### Formation energy, volume per atom, effective hole mass and density of crystals of space group Cmmm

For 7 crystals of space group Cmmm, the formation energy, volume per atom, effective hole mass and density were calculated with LAK using VASP. The results are given in the table.

| crystal | formation energy (eV/atom) | volume per atom (Å³) | hole mass (mₑ) | density (g/cm³) |
|---|---|---|---|---|
| TiSiO4 | -3.06 | 9.248 | 1.74 | 4.19 |
| ScAsO4 | -2.39 | 10.774 | 1.82 | 4.72 |
| YNbO4 | -3.40 | 13.543 | 2.29 | 5.02 |
| ScSbO4 | -2.69 | 12.049 | 1.73 | 5.30 |
| ScTaO4 | -3.53 | 12.150 | 2.08 | 6.60 |
| YTaO4 | -3.52 | 13.542 | 2.33 | 6.82 |
| Bi4TeSO4 | -1.01 | 20.095 | 0.53 | 8.76 |

A larger effective hole mass is mostly accompanied by a lower formation energy in this table. One deviation concerns ScAsO4 and TiSiO4: with 1.82 mₑ against 1.74 mₑ, ScAsO4 has the larger effective hole mass, yet its formation energy, -2.39 eV/atom, is higher than the -3.06 eV/atom of TiSiO4. Bi4TeSO4 has the highest formation energy of all entries, -1.01 eV/atom, while ScTaO4 has the lowest formation energy, -3.53 eV/atom.